For 7 crystals that contain sulfur we ran HSE06+D3 calculations in VASP. The table shows the resulting Young's modulus and volume per atom.

\begin{tabular}{lrr}
\hline
crystal & Young's modulus (GPa) & volume per atom (Å³) \\
\hline
Zr2Se3S (P-3m1) & 46.95 & 25.312 \\
AlSnPS (P3m1) & 43.52 & 24.748 \\
ZrSeS (P2/m) & 47.54 & 24.641 \\
Zr2SeS3 (P-3m1) & 48.87 & 23.950 \\
ZrS2 (CdI2 type) & 50.75 & 23.186 \\
AlGePS (P3m1) & 49.12 & 22.217 \\
AlSiPS (P3m1) & 49.47 & 21.529 \\
\hline
\end{tabular}

On the whole, a higher Young's modulus goes with a smaller volume per atom in this table. Expect some exceptions. An example that breaks the pattern: Zr2Se3S (Young's modulus 46.95 GPa, volume per atom 25.312 Å³) and AlSnPS (Young's modulus 43.52 GPa, volume per atom 24.748 Å³). Although the Young's modulus of Zr2Se3S is higher, its volume per atom is larger. The series AlSiPS 49.47 GPa, AlGePS 49.12 GPa, AlSnPS 43.52 GPa shows a steady drop in Young's modulus as one element moves down its group. The Young's modulus ranges from 43.52 GPa for AlSnPS up to 50.75 GPa for ZrS2.